Table of ionisation energy, minimum direct gap and electron affinity for films that contain oxygen

Here we list ionisation energy, minimum direct gap and electron affinity for 13 films that contain oxygen. The calculations used PBE and were run in CP2K. Structure relaxation was done with PBEsol prior to the calculations listed here.

```
crystal          crystal structure    film  ionisation energy (eV)  minimum direct gap (eV)  electron affinity (eV)
ZrO2(010)                   P2_1/c   7.8 Å                    3.67                      2.2                   1.477
HfTiO4(010)                     Pc   9.4 Å                    7.58                      2.9                   4.658
TiWO4(001)                  P2_1/c   9.8 Å                    4.76                      0.5                   4.598
TiZnO3(11-20)                  R-3  10.1 Å                    7.02                      2.7                   4.434
Sc2CO(11-20)                 P-6m2   5.7 Å                    2.84                      0.3                   2.502
La3YO6(11-20)                 P3m1   7.7 Å                    3.99                      2.9                   1.157
Sc2TeSeO(11-20)                R3m   5.5 Å                    5.03                      1.4                   3.667
V2CdO6(010)                   C2/m   3.5 Å                    7.63                      2.5                   5.141
LuTaO4(010)                   P2/c  16.2 Å                    7.73                      4.2                   3.605
TiO2(100)                 P4_2/mnm   4.6 Å                    7.98                      3.3                   4.694
LiInO2(100)               I4_1/amd   8.7 Å                    5.58                      2.1                   3.640
ZrHfO4(100)                   P2_1   5.0 Å                    7.33                      3.5                   3.941
TaBO4(110)                I4_1/amd   6.6 Å                    8.06                      3.5                   4.688
```

In most cases, the ionisation energy is higher where the electron affinity is larger. This is a tendency, not a rule. One exception is TiWO4(001). It has a larger electron affinity than LuTaO4(010) (4.598 eV against 3.605 eV), but its ionisation energy is lower (4.76 eV against 7.73 eV).